**Results for crystals of space group Cmmm: density and mean nearest-neighbour distance**

For 12 crystals of space group Cmmm, the density and mean nearest-neighbour distance were calculated with PET-OMat-S, using UPET 0.3.1. The values are collected below.

| crystal | density (g/cm³) | mean nearest-neighbour distance (Å) |
|---|---|---|
| Sb | 6.826 | 3.09 |
| CdSn2Pb3TeSe5 | 7.084 | 2.99 |
| MgZrInNi2 | 6.796 | 2.62 |
| MnNi2Pt | 11.950 | 2.60 |
| NbVSi2 | 5.695 | 2.50 |
| MnNi7 | 8.774 | 2.48 |
| Fe5Co | 8.137 | 2.46 |
| Ti4CN3 | 5.221 | 2.13 |
| CaCoF4 | 3.422 | 2.09 |
| KAl2TlF8 | 4.381 | 2.00 |
| Ti3TaO8 | 5.652 | 1.99 |
| TiV3O8 | 4.375 | 1.93 |

The highest density in the set belongs to MnNi2Pt at 11.950 g/cm³, the lowest to CaCoF4 at 3.422 g/cm³. Sorting by mean nearest-neighbour distance roughly sorts by density as well, in the same direction. Sb and MnNi2Pt go the other way. Although the mean nearest-neighbour distance of Sb is larger (3.09 Å versus 2.60 Å), its density of 6.826 g/cm³ is lower than the 11.950 g/cm³ found for MnNi2Pt. MgZrInNi2 and MnNi7 likewise do not follow the pattern. MgZrInNi2 has a larger mean nearest-neighbour distance than MnNi7 (2.62 Å and 2.48 Å), while its density is lower, at 6.796 g/cm³ for MgZrInNi2 and 8.774 g/cm³ for MnNi7. Averaged over the 3 crystals that contain nickel, the density is 9.173 g/cm³. Over the rest it is 5.644 g/cm³. With a mean nearest-neighbour distance of 2.62 Å for MgZrInNi2 and 2.60 Å for MnNi2Pt, the two are close in mean nearest-neighbour distance. Their densities, 6.796 g/cm³ and 11.950 g/cm³, are not.